## Computed gap between filled and empty levels and change in volume per atom for cobalt-doped crystals

For 10 cobalt-doped crystals, the table reports the gap between filled and empty levels and change in volume per atom as calculated with PBE in the unnamed code.

```json
[
  {"crystal": "Sc3In2N5", "crystal structure": "C2/m", "defect": "Co-doped, cell of 30 atoms", "gap between filled and empty levels (eV)": 0.943, "change in volume (%)": -2.703},
  {"crystal": "NaLiTaNbO6", "crystal structure": "R3", "defect": "Co-doped, cell of 40 atoms", "gap between filled and empty levels (eV)": 0.411, "change in volume (%)": -0.034},
  {"crystal": "ScAlGa2N4", "crystal structure": "P-42m", "defect": "Co-doped, cell of 32 atoms", "gap between filled and empty levels (eV)": 0.353, "change in volume (%)": 0.236},
  {"crystal": "SrLiSbS3", "crystal structure": "P2_1/c", "defect": "Co-doped, cell of 24 atoms", "gap between filled and empty levels (eV)": 0.312, "change in volume (%)": -1.798},
  {"crystal": "InCuO2", "crystal structure": "R-3m", "defect": "Co-doped, cell of 28 atoms", "gap between filled and empty levels (eV)": 0.102, "change in volume (%)": -2.825},
  {"crystal": "GeC", "crystal structure": "wurtzite", "defect": "Co-doped, cell of 48 atoms", "gap between filled and empty levels (eV)": 0.092, "change in volume (%)": -0.449},
  {"crystal": "PdTe2", "crystal structure": "Pa-3", "defect": "Co-doped, cell of 24 atoms", "gap between filled and empty levels (eV)": 0.000, "change in volume (%)": -1.860},
  {"crystal": "Al2Ru", "crystal structure": "Fddd", "defect": "Co-doped, cell of 24 atoms", "gap between filled and empty levels (eV)": 0.000, "change in volume (%)": -0.618},
  {"crystal": "GaCuTe2", "crystal structure": "I-42d", "defect": "Co-doped, +1.6% biaxial strain in the (001) plane, cell of 32 atoms", "gap between filled and empty levels (eV)": 0.000, "change in volume (%)": -0.044},
  {"crystal": "ZnPt3O6", "crystal structure": "Cmmm", "defect": "Co-doped, cell of 40 atoms", "gap between filled and empty levels (eV)": 0.000, "change in volume (%)": -1.782}
]
```

Of all entries, Co-doped ScAlGa2N4 has the largest change in volume per atom (0.236 %) and Co-doped InCuO2 the smallest change in volume per atom (−2.825 %). The table reveals no clear link between the gap between filled and empty levels and the change in volume per atom.